Worked example: density of states near the Fermi level, substitution energy and distance to the site's neighbours of point defects in crystals that contain aluminium

The table holds calculated density of states near the Fermi level, substitution energy and distance to the site's neighbours for 10 point defects in crystals that contain aluminium. The method was PBEsol, and the program was VASP 6.6.1.

```
crystal    crystal structure                                                               defect  DOS within 0.4 eV of the Fermi level (states/eV per atom)  substitution energy (eV)  mean distance to neighbours (Å)
VAlC2                   P3m1    W-doped, +2% biaxial strain in the (0001) plane, cell of 32 atoms                                                      0.356                      0.42                            2.040
ZrHfAl4C5                R3m                                            B-doped, cell of 33 atoms                                                      0.213                      2.17                            2.079
AlGaSbP                  R3m                                           As-doped, cell of 28 atoms                                                      0.053                      0.00                            2.520
YAl2Ge2                P-3m1                                           As-doped, cell of 30 atoms                                                      0.316                     -0.14                            2.567
Al4Ni3Cu              P4/mmm                                           Pd-doped, cell of 32 atoms                                                      0.318                     -0.36                            2.580
BaAl4                 I4/mmm  Cd-doped, −1.5% biaxial strain in the (001) plane, cell of 25 atoms                                                      0.284                     -0.06                            2.734
MgAl7                   R-3m                                           Au-doped, cell of 32 atoms                                                      0.396                     -1.36                            2.898
Sc3AlN                 Pm-3m                                           Fe-doped, cell of 35 atoms                                                      0.550                      2.32                            3.032
HfAl2               P6_3/mmc                                           Sc-doped, cell of 36 atoms                                                      0.374                     -0.02                            3.115
SrAl4                 I4/mmm                                            Y-doped, cell of 25 atoms                                                      0.345                      0.17                            3.426
```

Fe-doped Sc3AlN has the highest substitution energy in the table, 2.32 eV. The lowest substitution energy belongs to Au-doped MgAl7, with -1.36 eV. Is the substitution energy related to the distance to the site's neighbours here? The table shows no clear link. Compare W-doped VAlC2 with B-doped ZrHfAl4C5. The distance to the site's neighbours is almost equal, 2.040 Å and 2.079 Å. But the substitution energy is 0.42 eV for W-doped VAlC2 and 2.17 eV for B-doped ZrHfAl4C5.

The energies below are for neutral defects, with atoms exchanged with the pure elements.